For 6 crystals of three elements, the following table gives the band gaps as calculated with HSE06 in the unnamed plane-wave code. The structures used here come from an earlier relaxation with PBEsol. Unlike the other columns, the mean atomic mass needs no calculation: it comes straight from the formula.

| crystal | structure | mean atomic mass (u) | band gap (eV) |
|---|---|---|---|
| YScO3 | R-3c | 36 | 4.974 |
| HfSnO4 | Cmmm | 60 | 4.097 |
| VTlO3 | Pbcm | 61 | 3.942 |
| CaMg2Te3 | P-3m1 | 79 | 1.779 |
| Al3In3S7 | Pm | 50 | 0.000 |
| TiCo2O4 | spinel | 33 | 0.000 |

For these crystals, the mean atomic mass and the band gap appear to vary independently of each other.